# Survey of elastic constant C11 and mean nearest-neighbour distance across crystals of space group P3m1

The table lists 10 crystals of space group P3m1 with their elastic constant C11 and mean nearest-neighbour distance. All values were calculated with PET-MAD-S 1.6 in UPET.

| crystal | C11 (GPa) | mean nearest-neighbour distance (Å) |
|---|---|---|
| Ge2SnPb3 | 67 | 2.77 |
| CdHg2Se3 | 70 | 2.67 |
| LiInSe2 | 60 | 2.53 |
| Mg3Zn4CdSe8 | 82 | 2.49 |
| GaAlAs2 | 127 | 2.46 |
| TiMoCN | 491 | 2.16 |
| VW3CN3 | 526 | 2.15 |
| Al3In3PN5 | 220 | 2.00 |
| AlWC2 | 275 | 1.98 |
| HfSi5C6 | 421 | 1.91 |

An inverse trend is visible. Crystals with a higher elastic constant C11 mostly show a smaller mean nearest-neighbour distance. Not every pair follows this. TiMoCN has an elastic constant C11 of 491 GPa, and Al3In3PN5 one of 220 GPa. The mean nearest-neighbour distance of TiMoCN is larger, however, at 2.16 Å compared with 2.00 Å. On average, the elastic constant C11 is 428 GPa for the 4 crystals that contain carbon, and 104 GPa for the rest.

A caution is in order. Calculations like these do not establish that each crystal can be made, and some exist only on paper.